**Calculated formation energy and mean nearest-neighbour distance of crystals of space group Pmmm**

Each of the 7 crystals of space group Pmmm in this table comes with its formation energy and mean nearest-neighbour distance, as calculated with PET-OMat-S in UPET.

```
crystal,formation energy (eV/atom),mean nearest-neighbour distance (Å)
Na2In3Sn2Pb,-0.12,3.34
FePd3,-0.09,2.70
Ta2Co3Ru3,-0.20,2.64
HgPt10Si2Pb,-0.34,2.57
AlCoCu,-0.03,2.39
Co3PdSi8,-0.40,2.33
Cr3NiC4,0.31,2.03
```

In this table, formation energy and mean nearest-neighbour distance show no clear connection.